# Calculated lattice parameter a and density of states near the Fermi level for crystals of space group F-43m

Here we have 9 crystals of space group F-43m, and the table gives their lattice parameter a and density of states near the Fermi level as we calculate them with PBEsol in SIESTA. The mean atomic mass in the table doesn't come from the calculations. We get it straight from the formula.

| crystal | a (Å) | DOS within 0.2 eV of the Fermi level (states/eV per atom) | mean atomic mass (u) |
|---|---|---|---|
| ZnBe4Cu | 6.0293 | 0.14 | 27.5 |
| LiAlCuAu | 6.0275 | 0.26 | 73.6 |
| Cu4AgSn | 6.9476 | 0.39 | 80.1 |
| Li2PtSb | 6.3197 | 0.31 | 82.7 |
| YCu4Pt | 6.9555 | 0.60 | 89.7 |
| Zn2AuGe | 6.3660 | 0.45 | 100.1 |
| Sc2AuSn | 6.9004 | 1.95 | 101.4 |
| LuCu4Pt | 6.8989 | 0.61 | 104.0 |
| Ni2AuSn | 6.1782 | 0.62 | 108.3 |

If we scan the density of states near the Fermi level column, Sc2AuSn comes out on top and ZnBe4Cu ends up at the bottom. If we compare any two crystals, the one with the higher density of states near the Fermi level most often has the higher mean atomic mass as well.

Cu4AgSn breaks this: its density of states near the Fermi level is 0.39 states/eV per atom against 0.31 states/eV per atom for Li2PtSb, so it has the higher density of states near the Fermi level, yet its mean atomic mass of 80.1 u is lower than the 82.7 u of Li2PtSb. If we split the table, the 3 crystals that contain tin average 0.99 states/eV per atom in density of states near the Fermi level, while the rest average 0.40 states/eV per atom.